Using CP2K 2026.2 at the rev-vdW-DF2 level, I obtained the work function and density of states near the Fermi level for 8 films that contain platinum, as tabulated below. The geometries come from an earlier relaxation with PBE, not from the method used for the properties.

<table>
<tr><th>crystal</th><th>crystal structure</th><th>film</th><th>work function (eV)</th><th>DOS within 0.2 eV of the Fermi level (states/eV per atom)</th></tr>
<tr><td>PdPt(110)</td><td>I4_1/amd</td><td>5.6 Å</td><td>5.4</td><td>2.31</td></tr>
<tr><td>PtIr(100)</td><td>C2/m</td><td>4.5 Å</td><td>5.8</td><td>1.68</td></tr>
<tr><td>TiPt8(001)</td><td>I4/mmm</td><td>7.9 Å</td><td>5.4</td><td>1.03</td></tr>
<tr><td>PtW(001)</td><td>Pmma</td><td>19.9 Å</td><td>5.4</td><td>0.72</td></tr>
<tr><td>Pt2SiGe(010)</td><td>Pmc2_1</td><td>6.1 Å</td><td>4.8</td><td>0.58</td></tr>
<tr><td>YPt2Si2(100)</td><td>P4/nmm</td><td>4.2 Å</td><td>4.6</td><td>0.57</td></tr>
<tr><td>CoPtO2(11-20)</td><td>R-3m</td><td>8.6 Å</td><td>4.9</td><td>0.55</td></tr>
<tr><td>PdPtSi2(010)</td><td>Pmc2_1</td><td>18.2 Å</td><td>5.1</td><td>0.42</td></tr>
</table>

Crystals with a larger work function tend to have a higher density of states near the Fermi level as well. An exception: PdPtSi2(010) has a larger work function than Pt2SiGe(010) (5.1 eV against 4.8 eV), yet its density of states near the Fermi level of 0.42 states/eV per atom is lower than the 0.58 states/eV per atom of Pt2SiGe(010). Among the crystals, 3 contain silicon. Their mean density of states near the Fermi level is 0.52 states/eV per atom, compared with 1.26 states/eV per atom for the others.